### Point defects in crystals that contain tungsten: change in volume per atom, distance to the site's neighbours and substitution energy

Listed here are 12 point defects in crystals that contain tungsten, each with its change in volume per atom, distance to the site's neighbours and substitution energy as calculated in SevenNet 0.13.0 at the SevenNet-0+D3(BJ) level.

\begin{tabular}{lrrrrr}
\hline
crystal & crystal structure & defect & change in volume (\%) & mean distance to neighbours (Å) & substitution energy (eV) \\
\hline
WMoSe4 & P-6m2 & Cl-doped, −1.6\% biaxial strain in the (0001) plane, cell of 24 atoms & 0.398 & 2.51 & -0.28 \\
WMoTe2S2 & P3m1 & As-doped, cell of 36 atoms & -0.649 & 2.54 & 0.02 \\
WMoSeS3 & P3m1 & I-doped, cell of 24 atoms & 1.995 & 2.76 & 0.81 \\
WSeS & P3m1 & Sb-doped, cell of 36 atoms & 0.931 & 2.70 & 1.10 \\
WMo3S8 & Imm2 & Bi-doped, cell of 24 atoms & 7.807 & 2.63 & 4.51 \\
WMoS4 & P-6m2 & Re-doped, cell of 24 atoms & 1.059 & 2.40 & 1.67 \\
WMoSi4 & P2 & Nb-doped, cell of 36 atoms & 0.735 & 2.63 & -0.52 \\
WTeSe & P6\_3mc & Sb-doped, cell of 24 atoms & 0.843 & 2.71 & 1.06 \\
WMoTeS3 & P3m1 & Bi-doped, cell of 36 atoms & 3.231 & 2.90 & 2.73 \\
WMo3Se8 & P-6m2 & Sc-doped, cell of 36 atoms & 0.547 & 2.63 & -0.84 \\
W3MoS8 & Pmm2 & Br-doped, cell of 24 atoms & 2.198 & 2.62 & 0.70 \\
W4Se5S3 & Cm & P-doped, cell of 24 atoms & 0.364 & 2.44 & 1.00 \\
\hline
\end{tabular}

- As a rule of thumb for this table, a higher substitution energy goes along with a larger change in volume per atom, though not in every case.
- The tendency does not hold for As-doped WMoTe2S2 and Sc-doped WMo3Se8. Although the substitution energy of As-doped WMoTe2S2 is higher (0.02 eV against -0.84 eV), its change in volume per atom is smaller than that of Sc-doped WMo3Se8 (-0.649 % against 0.547 %).
- The same happens with Sb-doped WSeS and Br-doped W3MoS8: although the substitution energy of Sb-doped WSeS is higher (1.10 eV compared with 0.70 eV), the change in volume per atom of Sb-doped WSeS is smaller, at 0.931 % against 2.198 % for Br-doped W3MoS8.
- Taken as a group, the 8 crystals that contain sulfur have a mean substitution energy of 1.57 eV, the others one of -0.14 eV.